The values in the table below are the distance to the site's neighbours and density of states near the Fermi level of 10 point defects in crystals that contain bismuth, calculated with r2SCAN using VASP.

| crystal | crystal structure | defect | mean distance to neighbours (Å) | DOS within 0.4 eV of the Fermi level (states/eV per atom) |
|---|---|---|---|---|
| In5Bi2P3 | I-4m2 | 20% Si | 2.55 | 0.106 |
| La2BiO2 | I4/mmm | 10% Lu | 2.20 | 0.167 |
| TaBiSN2 | P-6m2 | 16.7% Pb | 2.52 | 0.168 |
| Bi | R-3m | 12.5% Sn | 3.05 | 0.326 |
| PtBi2 | P31m | 5.56% Pb | 2.80 | 0.391 |
| In2Au2BiSb | P-4m2 | 25% Sn | 2.85 | 0.402 |
| CaPbBi2 | P4/mmm | 25% Ag | 3.43 | 0.446 |
| Ba10Al10InBi | Pmm2 | 10% Y | 3.94 | 0.470 |
| GaInBi2 | R-3m | Cd-doped, cell of 28 atoms | 3.10 | 0.538 |
| Th5Bi3 | P6_3/mcm | 16.7% Sn | 3.45 | 1.074 |

The density of states near the Fermi level follows the distance to the site's neighbours fairly well, in the sense that crystals whose distance to the site's neighbours is larger mostly have a higher density of states near the Fermi level too. In5Bi2P3 with 20% Si and La2BiO2 with 10% Lu go against the trend. With a distance to the site's neighbours of 2.55 Å, In5Bi2P3 with 20% Si lies above La2BiO2 with 10% Lu at 2.20 Å, while its density of states near the Fermi level is lower, at 0.106 states/eV per atom against 0.167 states/eV per atom. The highest density of states near the Fermi level belongs to Th5Bi3 with 16.7% Sn and the lowest density of states near the Fermi level belongs to In5Bi2P3 with 20% Si, with values of 1.074 states/eV per atom and 0.106 states/eV per atom. CaPbBi2 with 25% Ag and Th5Bi3 with 16.7% Sn have nearly the same distance to the site's neighbours, 3.43 Å and 3.45 Å, yet their densities of states near the Fermi level differ clearly, at 0.446 states/eV per atom and 1.074 states/eV per atom.